### Volume per atom and elastic constant C11 of crystals that contain tin

The table below lists the volume per atom and elastic constant C11 of 13 crystals that contain tin, calculated with PET-OMat-S+D3(BJ) in UPET.

```json
[
  {"crystal": "SnBr4 (P-43m)", "volume per atom (Å³)": 37.039, "C11 (GPa)": 6.39},
  {"crystal": "Rb2SnBr6 (Fm-3m)", "volume per atom (Å³)": 34.082, "C11 (GPa)": 20.45},
  {"crystal": "SnO2 (rutile)", "volume per atom (Å³)": 12.420, "C11 (GPa)": 56.72},
  {"crystal": "Li2CdSnS4 (I-42m)", "volume per atom (Å³)": 22.023, "C11 (GPa)": 60.22},
  {"crystal": "SnBi2Sb2Te7 (P-3m1)", "volume per atom (Å³)": 32.479, "C11 (GPa)": 64.09},
  {"crystal": "SnSb2Te2Se2 (R3m)", "volume per atom (Å³)": 29.018, "C11 (GPa)": 66.76},
  {"crystal": "Si3Ge6Sn5 (R3m)", "volume per atom (Å³)": 26.528, "C11 (GPa)": 98.60},
  {"crystal": "SnSe2 (CdI2 type)", "volume per atom (Å³)": 25.719, "C11 (GPa)": 107.88},
  {"crystal": "TiSn2S6 (P-3m1)", "volume per atom (Å³)": 21.353, "C11 (GPa)": 133.54},
  {"crystal": "HfSnS4 (P-3m1)", "volume per atom (Å³)": 22.075, "C11 (GPa)": 142.01},
  {"crystal": "GeSn5C4 (I-4)", "volume per atom (Å³)": 18.107, "C11 (GPa)": 175.67},
  {"crystal": "SiGeSn4C4 (I-4)", "volume per atom (Å³)": 16.512, "C11 (GPa)": 198.89},
  {"crystal": "Na2MoSnO6 (R-3)", "volume per atom (Å³)": 11.791, "C11 (GPa)": 255.41}
]
```

The highest elastic constant C11 in the table is found for Na2MoSnO6 (255.41 GPa), and the lowest elastic constant C11 for SnBr4 (6.39 GPa). Where a crystal has a larger volume per atom than another, its elastic constant C11 is in most cases lower. A counterexample is given by SnSe2 and SnO2. Although SnSe2 has the larger volume per atom (25.719 Å³ against 12.420 Å³), a higher elastic constant C11 is obtained for it (107.88 GPa against 56.72 GPa). The 3 crystals that contain germanium have a mean elastic constant C11 of 157.72 GPa. For the remaining crystals it is 91.35 GPa.